Films that contain iron and their calculated surface energy and mean nearest-neighbour distance

This entry collects the surface energy and mean nearest-neighbour distance of 11 films that contain iron. The values are results of SevenNet-l3i5 calculations performed with SevenNet 0.13.0.

| crystal | crystal structure | film | surface energy (J/m²) | mean nearest-neighbour distance (Å) |
|---|---|---|---|---|
| FeNi3(311) | Cu3Au type | 5.3 Å | 2.45 | 2.4083 |
| FeNi3B4(010) | Amm2 | 7.1 Å | 2.18 | 1.9063 |
| FeNi2(110) | I4/mmm | 8.9 Å | 2.01 | 2.4570 |
| FeCo2Si(110) | Heusler | 3.9 Å | 2.00 | 2.3970 |
| V2FeRu(110) | P4/mmm | 4.1 Å | 1.93 | 2.4508 |
| CrFeAs2(010) | Pmc2_1 | 6.0 Å | 1.90 | 2.2848 |
| NbFe2(10-10) | P6_3/mmc | 8.1 Å | 1.84 | 2.4416 |
| AlFe(110) | CsCl type | 10.2 Å | 1.55 | 2.4616 |
| Fe2TeSe(11-20) | P-6m2 | 6.0 Å | 0.84 | 2.3192 |
| AlFeF5(100) | Immm | 9.0 Å | 0.62 | 1.8304 |
| TiFeSb4(100) | I422 | 13.3 Å | 0.18 | 2.6282 |

The values of the surface energy and those of the mean nearest-neighbour distance vary independently of one another, as far as this table shows. A mean surface energy of 2.21 J/m² is found for the 3 crystals that contain nickel, and one of 1.36 J/m² for all other crystals in the table.